## Calculated density and mean nearest-neighbour distance for crystals of three elements

The table lists the density and mean nearest-neighbour distance of 18 crystals of three elements, calculated with PET-OMat-S in UPET. The formula alone fixes the mean atomic mass, so it is not a calculated result.

```
crystal                    density (g/cm³)  mean nearest-neighbour distance (Å)  mean atomic mass (u)
Ta2NbGe6 (C222)                       10.0                               2.6810                    99
TiSiO4 (Pmmm)                          4.1                               1.8506                    23
Co3AuSn4 (P2/m)                        9.5                               2.5828                   106
Ni3HgC (Pm-3m)                        11.1                               2.0966                    78
ScTaPd6 (P4/mmm)                      11.4                               2.7814                   108
Ni2CuW (Heusler)                      12.3                               2.5166                    91
SrTaO3 (cubic perovskite)              7.8                               2.2016                    63
Al5Sb3As2 (I-4m2)                      3.9                               2.5871                    65
HfMoC (P3m1)                          11.2                               2.1816                    95
In2SbAs (Cm)                           5.4                               2.7311                   107
TaNbO5 (Pm)                            5.9                               1.9458                    51
Mn4FeNi5 (P4/mmm)                      7.8                               2.5124                    57
Co2NiAg (P4mm)                         9.4                               2.4833                    71
Ag2Au2Pt (P2/m)                       15.5                               2.8699                   161
VGe2B (P3m1)                           5.6                               2.2176                    52
Nb6AlIn (Pm-3)                         7.9                               2.6463                    87
ZrHfO4 (Pban)                          8.1                               2.0617                    56
AlCuAg (C2/m)                          7.3                               2.6095                    66
```

In most pairs of crystals, the one with the higher density also has the higher mean atomic mass. Compare Co2NiAg with In2SbAs: Co2NiAg has the higher density (9.4 g/cm³ versus 5.4 g/cm³) but the lower mean atomic mass (71 u versus 107 u). We compare the two factors of the density. The mean atomic mass of In2SbAs is higher, which raises its density, but its volume per atom of 32.960 Å³ exceeds the 12.568 Å³ of Co2NiAg by enough that In2SbAs is still the less dense crystal.